Calculated net spin moment per atom, degree of spin polarisation near the Fermi level and density of states near the Fermi level for 6 crystals that contain silicon (PBEsol, CP2K). Geometries: taken from a prior relaxation with PBE. The mean atomic mass needs no calculation beyond the formula.

```
crystal     structure  net moment per atom (μB)  degree of spin polarisation (%)  DOS within 0.2 eV of the Fermi level (states/eV per atom)  mean atomic mass (u)
FeSiGe           Ima2                       0.4                            23.02                                                      0.419                  52.2
CoPtRu2Si4         Pm                       0.0                            22.89                                                      0.357                  71.1
CrCoSi2          P2_1                       0.1                            12.47                                                      0.788                  41.8
HfCoNiSi2       I-4m2                       0.1                             3.72                                                      0.574                  70.5
Hf2Ti2VSi3         Pm                       0.1                             2.64                                                      0.673                  73.5
TaMnSi4          C2/m                       0.1                             0.19                                                      0.307                  58.0
```

Sorting by density of states near the Fermi level does not put the net spin moment per atom in any recognisable order. The highest density of states near the Fermi level in the table is that of CrCoSi2 (0.788 states/eV per atom), the lowest that of TaMnSi4 (0.307 states/eV per atom).

Bear in mind that some of these crystals exist only on paper. Calculations like these do not show whether they can be made.